**Table of outward shift of the neighbours and gap between filled and empty levels for point defects in crystals that contain hafnium**

I calculated the outward shift of the neighbours and gap between filled and empty levels of 12 point defects in crystals that contain hafnium with r2SCAN, using VASP 6.6.1, and collected the results in the following table.

| crystal | crystal structure | defect | mean outward shift of neighbours (Å) | gap between filled and empty levels (eV) |
|---|---|---|---|---|
| ZrHf3O8 | P-42m | Hf vacancy (site 2 of 2), cell of 23 atoms | 0.0 | 1.0 |
| Hf2SiGeO8 | I-4 | O vacancy (next to 1 Ge), cell of 23 atoms | -0.3 | 3.6 |
| Hf3Si3P8 | C2 | Hf-on-Si antisite (6-fold site), cell of 28 atoms | 0.1 | 0.0 |
| HfGeO4 | I4_1/a | O vacancy, cell of 23 atoms | -0.3 | 3.3 |
| HfTiSi2O8 | P3 | O vacancy (site 3 of 4), cell of 35 atoms | -0.3 | 3.3 |
| HfSi5N8 | I-4 | N vacancy (next to 2 Si), cell of 27 atoms | 0.0 | 0.6 |
| Zr3HfO8 | Pmm2 | Zr vacancy (site 1 of 2), cell of 23 atoms | 0.2 | 0.0 |
| HfPdSn | half-Heusler | Pd-on-Sn antisite, cell of 24 atoms | 0.1 | 0.0 |
| Hf2GeSnO8 | Cmmm | Ge-on-Hf antisite, cell of 24 atoms | -0.1 | 2.4 |
| HfSiSn2O8 | Immm | Hf-on-Sn antisite, cell of 24 atoms | 0.0 | 3.1 |
| HfTi4Pb5O15 | Cm | Ti vacancy (site 2 of 4), cell of 24 atoms | 0.3 | 1.5 |
| HfTiO4 | I-4m2 | Ti vacancy, cell of 29 atoms | 0.2 | 1.4 |

Crystals with a larger outward shift of the neighbours tended to have a smaller gap between filled and empty levels. The trend was broken by the Ti vacancy in HfTi4Pb5O15 and the Hf-on-Si antisite in Hf3Si3P8: although the outward shift of the neighbours of the Ti vacancy in HfTi4Pb5O15 (0.3 Å) was larger than that of the Hf-on-Si antisite in Hf3Si3P8 (0.1 Å), its gap between filled and empty levels (1.5 eV) was larger than that of the Hf-on-Si antisite in Hf3Si3P8 (0.0 eV). The Ti vacancy in HfTiO4 and the N vacancy in HfSi5N8 likewise went against the tendency. In our results the Ti vacancy in HfTiO4 showed the larger outward shift of the neighbours (0.2 Å versus 0.0 Å) together with a larger gap between filled and empty levels (1.4 eV versus 0.6 eV). Averaged over the 9 crystals that contain oxygen, the gap between filled and empty levels was 2.2 eV. For the other crystals it was 0.2 eV.